**Results for crystals with the rock-salt structure: formation energy, maximum zone-centre phonon frequency without LO shift and lattice parameter a**

The table lists the formation energy, maximum zone-centre phonon frequency without LO shift and lattice parameter a of 9 crystals with the rock-salt structure. I calculated all values with PET-OMat-S in UPET.

```
crystal,formation energy (eV/atom),"max. phonon at Γ, no LO shift (cm⁻¹)",a (Å)
GdN,-1.6492,70.9,4.99
ScS,-1.8738,304.2,5.22
LuS,-1.8740,281.6,5.38
LiBr,-1.6553,143.6,5.51
LuSe,-1.5810,182.1,5.64
CdSe,-0.4824,79.5,5.75
PbS,-0.5540,42.0,6.00
LuTe,-1.0900,142.3,6.04
HgTe,0.0029,63.3,6.15
```

Where the lattice parameter a is larger, the formation energy is mostly higher too. Against this trend, LuS has a formation energy of -1.8740 eV/atom, which is lower than the -1.6492 eV/atom of GdN, although its lattice parameter a of 5.38 Å is larger than the 4.99 Å of GdN. Along LuS 5.38 Å, LuSe 5.64 Å, LuTe 6.04 Å, where one element moves down its group, the lattice parameter a rises step by step. Of the crystals in the table, HgTe has the largest lattice parameter a, at 6.15 Å, and GdN has the smallest lattice parameter a, at 4.99 Å.